Band gap and mean nearest-neighbour distance of crystals that contain potassium

I calculated the band gap and mean nearest-neighbour distance of 9 crystals that contain potassium with r2SCAN+rVV10 in VASP 6.6.1, and the table below lists the results. The mean atomic mass is fixed by the formula, so it is not part of the calculated results.

| crystal | band gap (eV) | mean nearest-neighbour distance (Å) | mean atomic mass (u) |
|---|---|---|---|
| K4PbO4 (P-1) | 2.1 | 2.343 | 47.5 |
| KIn9Ni2 (P6/mmm) | 0.0 | 2.796 | 99.2 |
| K4CdAsP (R3m) | 1.0 | 2.935 | 53.5 |
| KIn9CoNi (P-6m2) | 0.0 | 2.779 | 99.2 |
| K4CdP2 (R-3m) | 1.1 | 2.901 | 47.2 |
| KBi2 (cubic Laves) | 0.0 | 3.548 | 152.4 |
| KCl (rock salt) | 5.8 | 3.117 | 37.3 |
| RbKW2O6 (Fm-3m) | 0.0 | 2.134 | 58.8 |
| K3AuO (Pm-3m) | 0.6 | 2.808 | 66.1 |

I see a tendency for the mean atomic mass to be lower where the band gap is larger. I note K4PbO4 as an exception. Against K4CdP2, it has the larger band gap (2.1 eV against 1.1 eV), while its mean atomic mass is higher (47.5 u against 47.2 u).